For 18 crystals that contain aluminium, the table gives the band gap, volume per atom and phonon-limited hole mobility at 300 K as obtained from r2SCAN calculations carried out with VASP 6.6.1. Mobilities combine HSE06 bands (VASP) with GGA electron–phonon couplings (Quantum ESPRESSO). No calculation enters the mean atomic mass. It follows from the formula of each crystal.

```
crystal            band gap (eV)  volume per atom (Å³)  hole mobility at 300 K (cm²/(V s))  mean atomic mass (u)
Al3InN4 (P3m1)             1.829                  11.6                                  25                    31
Al2GaInN4 (R3m)            1.434                  11.9                                  25                    37
AlBN2 (Pmn2_1)             4.905                   8.0                                  55                    16
AlBN2 (Pmc2_1)             4.755                   8.0                                  57                    16
AlGa2N3 (Imm2)             2.960                  11.1                                  69                    35
AlN (P4_2/mnm)             4.528                  10.8                                  70                    20
AlGaTlP3 (P3m1)            0.904                  22.5                                 159                    66
AlGa2InP4 (P-42m)          1.784                  21.6                                 167                    51
Al2CS (P-4m2)              0.799                  15.2                                 167                    25
AlB2N3 (Imm2)              3.683                   7.3                                 170                    15
AlGa2P3 (I-4m2)            1.908                  20.3                                 181                    43
AlInAs2 (I-42d)            1.298                  25.4                                 183                    73
AlGa3P4 (P-43m)            1.891                  20.3                                 184                    45
Al2GaInP4 (Amm2)           1.716                  21.6                                 222                    45
AlBP2 (Pmn2_1)             0.855                  15.7                                 259                    25
Al2BP3 (I-4m2)             1.176                  17.4                                 315                    26
Al2GaSbP2 (Imm2)           1.076                  23.1                                 671                    51
AlGa3Sb4 (P-43m)           0.666                  29.0                                 790                    90
```

In phonon-limited hole mobility at 300 K, AlGa2InP4 and AlB2N3 hardly differ (167 cm²/(V s) against 170 cm²/(V s)). In volume per atom, however, they are well apart, at 21.6 Å³ and 7.3 Å³. Crystals with a higher phonon-limited hole mobility at 300 K tend to have a larger volume per atom as well, although the trend is not without exceptions. The trend does not hold for AlB2N3 and Al2GaInN4. With 170 cm²/(V s), AlB2N3 has the higher phonon-limited hole mobility at 300 K (against 25 cm²/(V s) for Al2GaInN4), but its volume per atom is smaller: 7.3 Å³ against 11.9 Å³. Among the entries, 7 crystals contain nitrogen. Their phonon-limited hole mobility at 300 K averages 67 cm²/(V s), while the others average 300 cm²/(V s).